## Table of mean nearest-neighbour distance, Debye temperature and Young's modulus for crystals of three elements

Using GPAW with r2SCAN, we calculated the mean nearest-neighbour distance, Debye temperature and Young's modulus of 6 crystals of three elements. Here are the numbers.

| crystal | mean nearest-neighbour distance (Å) | elastic Debye temperature (K) | Young's modulus (GPa) |
|---|---|---|---|
| RbLiS (P6_3/mmc) | 2.78 | 300 | 47 |
| Ga3As2P (P3m1) | 2.41 | 376 | 124 |
| NaLi5Sb2 (P3m1) | 2.78 | 321 | 51 |
| Ca3AsCl3 (Pm-3m) | 2.88 | 359 | 69 |
| LiTaRu2 (Heusler) | 2.64 | 341 | 187 |
| CsPbI3 (P4/mbm) | 3.36 | 109 | 18 |

Broadly speaking, the crystals whose Young's modulus is higher are the ones whose mean nearest-neighbour distance is smaller. One exception is Ca3AsCl3 compared with RbLiS: Ca3AsCl3 has the higher Young's modulus of the two (69 GPa against 47 GPa), yet its mean nearest-neighbour distance is larger (2.88 Å against 2.78 Å). The largest mean nearest-neighbour distance in the table belongs to CsPbI3 (3.36 Å), and the smallest to Ga3As2P (2.41 Å).